Net spin moments per atom for a set of crystals that contain sulfur

The following table gives calculated values for 17 crystals that contain sulfur: the net spin moments per atom, obtained with PBEsol in CP2K 2026.2. Note on the mass column: these values follow from the formulas and are not calculated results.

| crystal | structure | net moment per atom (μB) | mean atomic mass (u) |
|---|---|---|---|
| LiVSeS | Cm | 0.00 | 42.23 |
| Sr2MgReS6 | I4/m | 0.00 | 57.81 |
| CoCu2SnS4 | Fmm2 | 0.00 | 54.12 |
| Mn2SeS | R-3m | 0.00 | 55.23 |
| LiCrSeS | Cm | 0.00 | 42.49 |
| CoAg2SnS4 | I-42m | 0.00 | 65.20 |
| Nb4VS8 | P6_3/mmc | 0.12 | 52.23 |
| CaTi2S4 | spinel | 0.26 | 37.72 |
| Nb4MnS8 | P6_3/mmc | 0.26 | 52.54 |
| CaTi2S4 | I4_1/amd | 0.27 | 37.72 |
| Fe2HgS4 | spinel | 0.29 | 62.93 |
| MnS2 | Pa-3 | 0.33 | 39.69 |
| ZrCrAgS4 | P2/m | 0.42 | 54.19 |
| Li12Mn4SO11 | Amm2 | 0.56 | 18.25 |
| Cr3Ag3Te3Se2S | Cm | 0.75 | 87.70 |
| TiCr2S4 | C2/m | 0.87 | 40.01 |
| MnCdSeS | R3m | 1.25 | 69.59 |

Comparing the net spin moment per atom with the mean atomic mass, no clear pattern appears in these data.